I calculated the longitudinal speed of sound and density of 7 elemental crystals with optB88-vdW, using CP2K 2026.2, and collected the results in the following table.

```
crystal   longitudinal speed of sound (km/s)  density (g/cm³)
Ru (fcc)                                6.78            12.07
Mo (bcc)                                6.42            10.08
Rh (fcc)                                6.09            12.02
Re (fcc)                                5.42            20.64
Ta (bcc)                                4.13            16.54
Ag (fcc)                                3.58             9.95
Au (fcc)                                3.06            18.22
```

I looked for a link between longitudinal speed of sound and density but found none that was clear in these data.